For 10 crystals that contain bismuth, we calculated the density and volume per atom with PET-MAD-S 1.6 as implemented in UPET 0.3.1. The mean atomic mass in the table is not a result of the calculations. It follows directly from the chemical formula.

| crystal | density (g/cm³) | mean atomic mass (u) | volume per atom (Å³) |
|---|---|---|---|
| KBi2 (cubic Laves) | 7.05 | 152 | 35.9 |
| TlBiCl4 (Cmmm) | 4.29 | 93 | 35.8 |
| BiSbTe2Se (Imm2) | 7.09 | 133 | 31.1 |
| Mg3BiAs2P (P-6m2) | 3.72 | 66 | 29.5 |
| SnBi2Se4 (Fmmm) | 6.96 | 122 | 29.0 |
| NaBiSe2 (R-3m) | 5.98 | 97 | 27.1 |
| Mg14AlBi (P-6m2) | 2.64 | 36 | 22.6 |
| Cs2AgBiF6 (Fm-3m) | 5.64 | 70 | 20.5 |
| CuBiSeO (P4/nmm) | 8.77 | 92 | 17.4 |
| ScTiBi2O6 (R3) | 7.79 | 61 | 12.9 |

A higher mean atomic mass generally goes with a larger volume per atom, although not in every case. A departure from this pattern appears for SnBi2Se4 and TlBiCl4. The mean atomic mass is higher for SnBi2Se4 (122 u) than for TlBiCl4 (93 u), yet the volume per atom is smaller for SnBi2Se4 (29.0 Å³) than for TlBiCl4 (35.8 Å³). The comparison of NaBiSe2 with Mg3BiAs2P also departs from the tendency. The mean atomic mass is 97 u for NaBiSe2 and 66 u for Mg3BiAs2P, so it is higher for NaBiSe2. The volume per atom of NaBiSe2, 27.1 Å³, is nonetheless smaller than the 29.5 Å³ obtained for Mg3BiAs2P.